## Crystals of three elements: minimum direct gap, density and shear modulus

For 15 crystals of three elements, the table reports the minimum direct gap, density and shear modulus. These are calculated values: tblite 0.8.0 was used with GFN1-xTB throughout. The mean atomic mass depends only on the formula and is listed for reference, not as a calculated result.

```
crystal,mean atomic mass (u),minimum direct gap (eV),density (g/cm³),shear modulus (GPa)
Si5Ge6Sn (Pmm2),57.91,0.299,4.043,36
HfW3S8 (P-6m2),82.21,0.502,7.548,28
ZrSi5C6 (P31m),25.31,1.353,3.504,87
Cu3IBr2 (P-3m1),79.56,1.396,6.146,22
Cu3BrCl2 (Immm),56.91,1.478,5.324,24
Si5PbN8 (R-3m),32.83,1.900,5.591,157
Cu3AgBr4 (P-43m),77.27,2.099,4.918,9
B2PN (Pmn2_1),16.65,2.120,3.137,188
Cu2ICl (Pmc2_1),72.36,2.139,4.790,15
Cu2IBr (Pmc2_1),83.47,2.411,5.103,14
Cu2HgBr4 (I-42m),92.47,2.489,5.415,7
B6P5N (P31m),19.48,2.718,3.001,156
Si5SnC6 (P31m),27.60,2.833,3.960,118
Cu2HgI4 (I-42m),119.33,2.874,5.919,12
NaAg3Cl4 (P-43m),61.05,3.152,3.778,3
```

The mean atomic mass and the shear modulus tend to run in opposite directions here: a higher mean atomic mass usually comes with a lower shear modulus. HfW3S8 and NaAg3Cl4 go against this tendency. The mean atomic mass of HfW3S8 (82.21 u) is higher than that of NaAg3Cl4 (61.05 u), yet its shear modulus (28 GPa) is higher than the shear modulus of NaAg3Cl4 (3 GPa).